Calculated values of surface energy and net spin moment per atom for films that contain chlorine

Using VASP with PBEsol, I obtained the surface energy and net spin moment per atom of 7 films that contain chlorine, listed in the table below.

\begin{tabular}{lrrrr}
\hline
crystal & crystal structure & film & surface energy (J/m²) & net moment per atom (μB) \\
\hline
Sr2FeClO3(100) & P4/nmm & 7.7 Å & 0.8 & 0.625 \\
GdCl3(0001) & P6\_3/m & 6.1 Å & 0.4 & 1.750 \\
Cs2TiPCl(11-20) & P-6m2 & 4.3 Å & 0.3 & 0.400 \\
MnZnCl2F2(100) & Cmmm & 10.2 Å & 0.2 & 0.833 \\
CsCuBrCl2(100) & Cmcm & 14.5 Å & 0.2 & 0.198 \\
Cs2IrCl6(111) & Fm-3m & 11.7 Å & 0.1 & 0.111 \\
K2MoCl6(111) & Fm-3m & 22.5 Å & 0.1 & 0.222 \\
\hline
\end{tabular}

- I obtain the largest net spin moment per atom for GdCl3(0001), with 1.750 μB, and the smallest for Cs2IrCl6(111), with 0.111 μB.
- In general, the net spin moment per atom is larger where the surface energy is higher, though not in every case.
- This does not hold for Cs2TiPCl(11-20) and MnZnCl2F2(100). Although the surface energy of Cs2TiPCl(11-20) is higher (0.3 J/m² compared with 0.2 J/m²), its net spin moment per atom of 0.400 μB is smaller than the 0.833 μB of MnZnCl2F2(100).